The table lists the formation energy, mean nearest-neighbour distance and density of 11 crystals of space group Pmmn, calculated with PBE in VASP 6.6.1. Mean atomic masses were taken from the formulas and did not come from the calculations.

```
crystal     formation energy (eV/atom)  mean nearest-neighbour distance (Å)  density (g/cm³)  mean atomic mass (u)
ScBN2                           -0.825                                 1.66            3.552                    21
Sc4AlGaN6                       -1.398                                 2.17            4.613                    30
Ti2SiC                          -0.587                                 2.19            4.236                    34
Li2BrF                          -2.128                                 2.23            3.149                    28
Hf2SiC                          -0.665                                 2.35           10.445                    99
Zr2SiC                          -0.685                                 2.38            5.679                    56
NiIr                            -0.003                                 2.53           16.235                   125
TiTaSiGe                        -0.343                                 2.58            8.587                    82
CoNiIr2Ru4                       0.075                                 2.62           14.201                   113
HfNbSi2                         -0.423                                 2.64            8.068                    82
InHg3                           -0.003                                 3.31           10.928                   179
```

Crystals with a higher mean atomic mass mostly had a larger mean nearest-neighbour distance as well. NiIr and HfNbSi2 did not follow this tendency. NiIr had the higher mean atomic mass of the two (125 u against 82 u), but its mean nearest-neighbour distance of 2.53 Å was smaller than the 2.64 Å of HfNbSi2. At 3.31 Å, InHg3 showed the largest mean nearest-neighbour distance of the table. ScBN2 showed the smallest mean nearest-neighbour distance, at 1.66 Å.